# Calculated mean nearest-neighbour distance and formation energy of crystals of space group I4mm

The table lists the mean nearest-neighbour distance and formation energy of 13 crystals of space group I4mm, calculated with PBEsol in VASP 6.6.1. Mean atomic masses follow from the formulas, not from the calculations. Whether each of these crystals can be made is not settled by such calculations, and some are known only on paper.

```
crystal      mean nearest-neighbour distance (Å)  formation energy (eV/atom)  mean atomic mass (u)
Cs2SnI4BrCl                               2.9988                     -1.2402                111.94
Pb5TeSe2S2                                2.9147                     -0.4769                138.57
Ca2Pb2BiSbS                               2.8341                     -0.6442                122.48
SrAg2BiP                                  2.7755                     -0.3597                108.66
Ba4TiSn3S12                               2.5412                     -1.2011                 66.90
HfMoSe5                                   2.3961                     -0.2042                 95.61
Ta4SeS3N4                                 2.2797                     -0.9598                 79.58
Ca3HfMoO7                                 2.0921                     -2.8912                 42.22
AlGaInN3                                  2.0005                     -0.3474                 42.26
Sc4In2BN7                                 1.9964                     -0.9040                 37.02
HfZn3SnO7                                 1.9817                     -1.5329                 50.44
LaScCuO4                                  1.9759                     -2.4835                 44.49
Sc3InBN5                                  1.9173                     -0.8989                 33.05
```

Cs2SnI4BrCl has the largest mean nearest-neighbour distance in the table (2.9988 Å), Sc3InBN5 the smallest mean nearest-neighbour distance (1.9173 Å). As a rule, the mean atomic mass is higher where the mean nearest-neighbour distance is larger. Against this, Ca3HfMoO7 has a larger mean nearest-neighbour distance than HfZn3SnO7 (2.0921 Å against 1.9817 Å) but a lower mean atomic mass (42.22 u against 50.44 u).